### Films with (10-10) faces, calculated mean nearest-neighbour distance, electron affinity, ionisation energy and minimum direct gap

The table lists mean nearest-neighbour distance, electron affinity, ionisation energy and minimum direct gap for 16 films with (10-10) faces. All values were calculated with PBE in VASP.

| crystal | crystal structure | film | mean nearest-neighbour distance (Å) | electron affinity (eV) | ionisation energy (eV) | minimum direct gap (eV) |
|---|---|---|---|---|---|---|
| TiSiC2(10-10) | P6_3mc | 11.1 Å | 1.8889 | 2.96 | 3.2 | 0.29 |
| MgTe(10-10) | – | 12 Å, Te at the surface | 2.7616 | 3.40 | 5.8 | 2.42 |
| HfTiC2(10-10) | R-3m | 3.7 Å | 2.0988 | 3.41 | 3.8 | 0.49 |
| NaS(10-10) | P-62m | 11.1 Å | 2.4704 | 3.44 | 3.8 | 1.12 |
| ZnSe(10-10) | wurtzite | 3.5 Å | 2.4040 | 3.55 | 5.8 | 2.22 |
| ZnTe(10-10) | wurtzite | 15.1 Å | 2.6363 | 3.74 | 5.2 | 1.45 |
| AlAs(10-10) | wurtzite | 10.5 Å | 2.4423 | 3.77 | 5.3 | 1.66 |
| CdPbSeS(10-10) | P6_3mc | 10.7 Å | 2.6806 | 3.86 | 5.4 | 1.51 |
| CdSe(10-10) | wurtzite | 3.8 Å | 2.6097 | 3.95 | 5.6 | 1.70 |
| Pb3Te2Se(10-10) | P-3m1 | 3.9 Å | 2.9350 | 3.98 | 4.1 | 0.36 |
| ZnS(10-10) | P6_3mc | 7.8 Å | 2.2382 | 4.17 | 5.1 | 0.95 |
| ScInO3(10-10) | P6_3/mmc | 9.0 Å | 2.0804 | 4.20 | 5.6 | 1.72 |
| CdTe(10-10) | wurtzite | 16.2 Å | 2.8282 | 4.23 | 5.3 | 1.06 |
| TiTl2As2S6(10-10) | P-3 | 17.2 Å | 2.4106 | 4.30 | 5.4 | 1.15 |
| AlInO3(10-10) | P6_3/mmc | 8.5 Å | 1.9216 | 4.44 | 5.7 | 1.42 |
| Zn3Te2O(10-10) | – | 11 Å, O at the surface | 2.3405 | 4.54 | 5.1 | 0.59 |

The largest mean nearest-neighbour distance is found for Pb3Te2Se(10-10), with 2.9350 Å. The smallest is found for TiSiC2(10-10), with 1.8889 Å. In this table the minimum direct gap and the mean nearest-neighbour distance show no clear relation. With 1.70 eV and 1.72 eV, the minimum direct gaps of CdSe(10-10) and ScInO3(10-10) nearly match. Their mean nearest-neighbour distances, 2.6097 Å and 2.0804 Å, do not.